For 10 crystals of space group P1, the band gaps were computed with PBE+D3(BJ) in GPAW 26.7.0. The table shows them. The geometries come from a prior relaxation with PBEsol. The mean atomic mass is not an output of the calculations but is fixed by the formula.

| crystal | band gap (eV) | mean atomic mass (u) |
|---|---|---|
| In2SbAs | 0.000 | 107 |
| AlGa2In2Sb5 | 0.230 | 100 |
| AlGa2In2As5 | 0.458 | 77 |
| ZnHg2PbTe4 | 0.583 | 148 |
| Na6AsPSe4S4 | 1.007 | 43 |
| Na2ZnSnO4 | 1.483 | 37 |
| SiGeSn2O8 | 2.282 | 39 |
| Al3Ga2InN6 | 2.410 | 35 |
| Al5In3O12 | 2.960 | 34 |
| SiO2 | 6.456 | 20 |

On the whole, the mean atomic mass is lower where the band gap is larger. An exception is ZnHg2PbTe4: its band gap is larger than that of AlGa2In2Sb5 (0.583 eV against 0.230 eV), yet its mean atomic mass is higher (148 u against 100 u). The band gap ranges from 0.000 eV for In2SbAs to 6.456 eV for SiO2. Of the crystals, 4 contain oxygen. Their mean band gap is 3.295 eV, that of the others 0.781 eV.

The band gaps from PBE+D3(BJ) are usually smaller than measured band gaps. Whether each of these crystals can actually be made is not something these calculations show. Some are known only on paper.